**Formation energy, density and lattice parameter a of crystals of space group P-43m that contain sulfur**

For 10 crystals of space group P-43m that contain sulfur, formation energy, density and lattice parameter a were calculated with r2SCAN using VASP. The results are tabulated below.

```
crystal,formation energy (eV/atom),density (g/cm³),a (Å)
Mg3ZnS4,-1.476,2.5,5.5872
Be3CuS4,-0.911,3.0,4.9559
CaYCu3S4,-0.981,3.7,5.8570
VCu3S4,-0.731,4.0,5.3755
BeCu3S4,-0.492,4.1,5.0907
Zr3HfS8,-1.582,4.8,6.2736
Cu3BiS4,-0.291,5.4,5.4500
Ag4SO,-0.144,6.2,5.0519
Hg4TeS3,-0.170,7.5,6.1002
Au4SO,-0.101,11.2,4.9802
```

Au4SO has the highest formation energy in the table, −0.101 eV/atom. The lowest formation energy, −1.582 eV/atom, belongs to Zr3HfS8. Crystals with a higher density mostly have a higher formation energy. An exception: the density of Zr3HfS8 is higher than that of Be3CuS4 (4.8 g/cm³ against 3.0 g/cm³), whereas its formation energy is lower (−1.582 eV/atom against −0.911 eV/atom).